**Point defects in crystals that contain tungsten: defect formation energy, outward shift of the neighbours and maximum shift of a host atom**

For this table we took 13 point defects in crystals that contain tungsten and ran PBE+D3(BJ) calculations in VASP to get their defect formation energy, outward shift of the neighbours and maximum shift of a host atom.

```
crystal,crystal structure,defect,defect formation energy (eV),mean outward shift of neighbours (Å),max. shift of a host atom (Å)
NbWSe2S2,P3m1,"S-on-Se antisite (next to 3 W), cell of 24 atoms",-0.53,-0.02,0.025
WMoS4,P-6m2,"Mo vacancy, cell of 23 atoms",6.95,-0.02,0.029
WMo3S8,Pmm2,"S vacancy (site 4 of 4), cell of 23 atoms",3.32,-0.03,0.041
W4MoSe5S5,Cm,"S-on-Se antisite (site 4 of 5), cell of 30 atoms",-0.59,-0.01,0.046
W3MoS8,Pmm2,"S vacancy (site 3 of 4), cell of 23 atoms",3.44,-0.04,0.047
WMoSe4,P-6m2,"Mo vacancy, +0.75% biaxial strain in the (0001) plane, cell of 23 atoms",5.31,-0.06,0.061
WSeS,P-6m2,"W vacancy (next to 6 Se), cell of 23 atoms",4.75,-0.08,0.086
W3MoSe8,P-6m2,"Se vacancy (site 4 of 4), cell of 35 atoms",3.16,-0.08,0.089
NbWTe2Se2,P3m1,"W-on-Nb antisite, cell of 24 atoms",0.92,-0.04,0.102
TaWSe2S2,P3m1,"W vacancy, cell of 23 atoms",5.23,0.01,0.114
NbWSeS3,P3m1,"S-on-W antisite, cell of 24 atoms",5.25,0.07,0.140
WMoTe2S2,Pmn2_1,"Te-on-W antisite, cell of 24 atoms",3.51,0.19,0.594
ZrWS4,P-6m2,"Zr vacancy, cell of 23 atoms",4.45,-0.06,1.506
```

Here maximum shift of a host atom did not follow defect formation energy in either direction in any clear way. When we split the table, the 8 crystals that contain selenium averaged a maximum shift of a host atom of 0.083 Å and the rest one of 0.443 Å. The largest maximum shift of a host atom in the table belonged to the Zr vacancy in ZrWS4 (1.506 Å), and the smallest maximum shift of a host atom belonged to the S-on-Se antisite in NbWSe2S2 (0.025 Å). The defect energies were for neutral defects, with atoms exchanged with the pure elements.